Minimum direct gap and ionisation energy for a set of films that contain selenium

The table below lists the minimum direct gap and ionisation energy of 10 films that contain selenium, calculated with PBEsol in VASP 6.6.1.

| crystal | crystal structure | film | minimum direct gap (eV) | ionisation energy (eV) |
|---|---|---|---|---|
| Pb2SeS(11-20) | P3m1 | 7.6 Å | 1.7 | 4.640 |
| Sn5Se4S(11-20) | R-3m | 4.2 Å | 1.2 | 4.816 |
| MgCd4Te2Se3(11-20) | R3m | 6.6 Å | 1.6 | 5.524 |
| Hg2TeSe(11-20) | P3m1 | 11.2 Å | 0.5 | 5.125 |
| Pb5Te3Se2(11-20) | R-3m | 8.9 Å | 0.9 | 4.744 |
| Ru2Te3Se(010) | – | 13 Å, Se at the surface | 0.5 | 4.887 |
| ZnCdHgSe3(11-20) | P3m1 | 8.4 Å | 1.1 | 5.588 |
| GeSnTeSe(010) | Cm | 8.4 Å | 0.7 | 4.529 |
| Ge5Te2Se2S(010) | Cm | 4.0 Å | 1.3 | 5.043 |
| GeSe(11-20) | R3m | 9.8 Å | 0.7 | 4.733 |

Comparing the minimum direct gap with the ionisation energy across the table reveals no clear pattern. ZnCdHgSe3(11-20) shows the highest ionisation energy, 5.588 eV, whereas GeSnTeSe(010) shows the lowest, 4.529 eV.